The table below lists the maximum atomic spin moments of 12 crystals of space group Fm-3m that contain oxygen, calculated with r2SCAN in VASP. These calculations start from structures that had already been relaxed with PBE+U. The calculations do not produce the mean atomic mass, which is determined by the formula of each crystal.

```json
[
  {"crystal": "Ba2VIrO6", "mean atomic mass (u)": 61.4, "max. spin moment of an atom (μB)": 0.0},
  {"crystal": "Mn6CdO8", "mean atomic mass (u)": 38.0, "max. spin moment of an atom (μB)": 4.1},
  {"crystal": "Ba2YVO6", "mean atomic mass (u)": 51.1, "max. spin moment of an atom (μB)": 0.0},
  {"crystal": "Ba2NiReO6", "mean atomic mass (u)": 61.6, "max. spin moment of an atom (μB)": 1.7},
  {"crystal": "CrIn6Sn2O9", "mean atomic mass (u)": 62.4, "max. spin moment of an atom (μB)": 3.9},
  {"crystal": "ZnFe6O8", "mean atomic mass (u)": 35.2, "max. spin moment of an atom (μB)": 3.5},
  {"crystal": "Sr2NiAsO6", "mean atomic mass (u)": 40.5, "max. spin moment of an atom (μB)": 1.8},
  {"crystal": "Ti3MnO4F6", "mean atomic mass (u)": 26.9, "max. spin moment of an atom (μB)": 4.6},
  {"crystal": "Ba2MnSO6", "mean atomic mass (u)": 45.8, "max. spin moment of an atom (μB)": 4.5},
  {"crystal": "V3SnO4F6", "mean atomic mass (u)": 32.1, "max. spin moment of an atom (μB)": 1.3},
  {"crystal": "Sr2CrReO6", "mean atomic mass (u)": 50.9, "max. spin moment of an atom (μB)": 2.6},
  {"crystal": "TaFePb2O6", "mean atomic mass (u)": 74.7, "max. spin moment of an atom (μB)": 4.2}
]
```

Averaged over the 3 crystals that contain vanadium, the maximum atomic spin moment is 0.4 μB. The remaining crystals average 3.4 μB. Within this set, knowing the maximum atomic spin moment of a crystal says little about its mean atomic mass.